Crystals of space group Pmmm that contain tungsten compared by Debye temperature, density and lattice parameter a

The Debye temperature, density and lattice parameter a shown here were calculated for 12 crystals of space group Pmmm that contain tungsten with UPET 0.3.1 at the PET-MAD-S 1.6 level.

| crystal | elastic Debye temperature (K) | density (g/cm³) | a (Å) |
|---|---|---|---|
| TiTaW6 | 314.17 | 17.041 | 3.1878 |
| TaW2Mo | 319.83 | 16.382 | 3.1925 |
| TaVW2 | 302.22 | 15.714 | 3.1702 |
| AgPtW3Mo3 | 304.92 | 15.164 | 4.0091 |
| TiTaW2 | 256.18 | 15.032 | 3.2126 |
| Nb3AgPtW3 | 285.69 | 14.103 | 3.3869 |
| HfWO4 | 432.23 | 9.911 | 3.0484 |
| W3GeO8 | 574.61 | 9.738 | 2.7534 |
| VWB4 | 706.41 | 9.360 | 3.0267 |
| VWSi2 | 438.14 | 9.033 | 3.1904 |
| HfTiW2O8 | 483.76 | 8.804 | 2.9367 |
| Ru3WO8 | 522.44 | 7.978 | 3.0777 |

No crystal in the table exceeds the density of TiTaW6, 17.041 g/cm³, and none falls below that of Ru3WO8, 7.978 g/cm³. For most crystals, the higher the density, the lower the Debye temperature. Compare TiTaW6 and TiTaW2. With 17.041 g/cm³, the density of TiTaW6 is higher than the 15.032 g/cm³ of TiTaW2, yet its Debye temperature, 314.17 K, is higher than 256.18 K. A mean density of 16.042 g/cm³ holds for the 4 crystals that contain tantalum. The rest average 10.511 g/cm³.